The net spin moment per atom and formation energy of 16 crystals of space group Cmmm that contain oxygen were determined by PBEsol calculations in VASP 6.6.1 and are presented below.

\begin{tabular}{lrr}
\hline
crystal & net moment per atom (μB) & formation energy (eV/atom) \\
\hline
Hf2TiNbO8 & 0.072 & -3.23 \\
Fe2SeO & 0.000 & -0.51 \\
Ba4TiRuO8 & 0.143 & -2.66 \\
Sr4TiRuO8 & 0.143 & -2.70 \\
La4CuPtO8 & 0.021 & -2.69 \\
VAlSe2O2 & 0.220 & -1.38 \\
NbV2RuO8 & 0.036 & -2.25 \\
TaFeSe2O2 & 0.000 & -1.19 \\
CrRhS2O2 & 0.335 & -0.89 \\
VSbSe2O2 & 0.000 & -0.99 \\
TiNbV2O8 & 0.249 & -2.70 \\
Sc3AlFe2O9 & 0.155 & -2.31 \\
Ta2NbVO8 & 0.257 & -2.68 \\
BaCr3O4 & 1.343 & -1.66 \\
La3AlFe2O9 & 0.404 & -2.79 \\
Nb3VO8 & 0.260 & -2.64 \\
\hline
\end{tabular}

Of all entries, Fe2SeO shows the highest formation energy, −0.51 eV/atom, whereas the formation energy of Hf2TiNbO8, −3.23 eV/atom, is the lowest. No consistent trend connects the formation energy with the net spin moment per atom in the present data. Averaged over the 4 crystals that contain selenium, the formation energy is −1.02 eV/atom. The other crystals average −2.43 eV/atom.

The present calculations do not address whether each of these crystals can be prepared, and certain of them are purely hypothetical.